**Density of states near the Fermi level and substitution energy: calculated values for point defects in crystals that contain titanium**

For 10 point defects in crystals that contain titanium, the density of states near the Fermi level and substitution energy were calculated with PBEsol in Quantum ESPRESSO 7.5. The results are listed in the table below.

```json
[
  {"crystal": "TiNbO4", "crystal structure": "Pmma", "defect": "Ru-doped, cell of 24 atoms", "DOS within 0.4 eV of the Fermi level (states/eV per atom)": 0.25, "substitution energy (eV)": 5.5},
  {"crystal": "HfTiC2", "crystal structure": "P4/mmm", "defect": "B-doped, cell of 32 atoms", "DOS within 0.4 eV of the Fermi level (states/eV per atom)": 0.18, "substitution energy (eV)": 0.9},
  {"crystal": "TiSi", "crystal structure": "Cmmm", "defect": "Ta-doped, cell of 32 atoms", "DOS within 0.4 eV of the Fermi level (states/eV per atom)": 0.59, "substitution energy (eV)": 0.7},
  {"crystal": "Hf2Ti2CN3", "crystal structure": "P4/mmm", "defect": "B-doped, cell of 32 atoms", "DOS within 0.4 eV of the Fermi level (states/eV per atom)": 0.34, "substitution energy (eV)": 0.6},
  {"crystal": "ZrTiCN", "crystal structure": "P4mm", "defect": "Cl-doped, cell of 32 atoms", "DOS within 0.4 eV of the Fermi level (states/eV per atom)": 0.33, "substitution energy (eV)": 0.5},
  {"crystal": "TiSi2", "crystal structure": "Fddd", "defect": "Zr-doped, cell of 36 atoms", "DOS within 0.4 eV of the Fermi level (states/eV per atom)": 0.36, "substitution energy (eV)": 0.3},
  {"crystal": "Ti3CN2", "crystal structure": "Immm", "defect": "Hf-doped, cell of 30 atoms", "DOS within 0.4 eV of the Fermi level (states/eV per atom)": 0.34, "substitution energy (eV)": 0.2},
  {"crystal": "Ti2Zn", "crystal structure": "I4/mmm", "defect": "Cu-doped, cell of 27 atoms", "DOS within 0.4 eV of the Fermi level (states/eV per atom)": 0.91, "substitution energy (eV)": 0.2},
  {"crystal": "TiPd2", "crystal structure": "I4/mmm", "defect": "Au-doped, cell of 27 atoms", "DOS within 0.4 eV of the Fermi level (states/eV per atom)": 0.63, "substitution energy (eV)": 0.0},
  {"crystal": "TiNbS4", "crystal structure": "Cmmm", "defect": "Cl-doped, cell of 24 atoms", "DOS within 0.4 eV of the Fermi level (states/eV per atom)": 0.42, "substitution energy (eV)": -0.8}
]
```

With some exceptions, the crystals with higher substitution energies are those with lower densities of states near the Fermi level. Ta-doped TiSi and Hf-doped Ti3CN2 run against this tendency. Although the substitution energy of Ta-doped TiSi is higher, 0.7 eV as against 0.2 eV, its density of states near the Fermi level (0.59 states/eV per atom) is higher than that of Hf-doped Ti3CN2 (0.34 states/eV per atom). Another exception is Cu-doped Ti2Zn. Its substitution energy of 0.2 eV is higher than the -0.8 eV of Cl-doped TiNbS4, yet its density of states near the Fermi level, 0.91 states/eV per atom, is higher than that of Cl-doped TiNbS4 (0.42 states/eV per atom). Cu-doped Ti2Zn has the highest density of states near the Fermi level in the table (0.91 states/eV per atom). The lowest density of states near the Fermi level is found for B-doped HfTiC2 (0.18 states/eV per atom). Of the crystals in the table, 4 contain carbon. Their mean density of states near the Fermi level is 0.30 states/eV per atom, against 0.53 states/eV per atom for the remaining crystals.